In the table that follows, 7 sheets that contain iodine are listed together with their ionisation energy and minimum direct gap, as calculated with HSE06 in VASP 6.6.1. Relaxation of the crystal structures had been carried out with PBE+D3(BJ) before the present calculations were made.

\begin{tabular}{lrrr}
\hline
crystal & form & ionisation energy (eV) & minimum direct gap (eV) \\
\hline
SrIF & 2 layers & 7.4 & 5.6 \\
MgI2 & 2 layers & 7.0 & 5.0 \\
BiI3 & single layer & 7.1 & 3.5 \\
CuI & 3 layers & 5.6 & 3.0 \\
AgI & 2 layers & 6.2 & 2.7 \\
SbI3 & 3 layers & 6.5 & 2.6 \\
NbIBrO & single layer & 6.1 & 1.9 \\
\hline
\end{tabular}

The minimum direct gap ranges from 1.9 eV for NbIBrO to 5.6 eV for SrIF. As a rule, though not without exceptions, the crystals with the larger minimum direct gaps are also those with the higher ionisation energies. Comparison of CuI with SbI3 shows a departure from this pattern. The minimum direct gap of CuI is larger (3.0 eV compared with 2.6 eV), whereas its ionisation energy is lower (5.6 eV compared with 6.5 eV).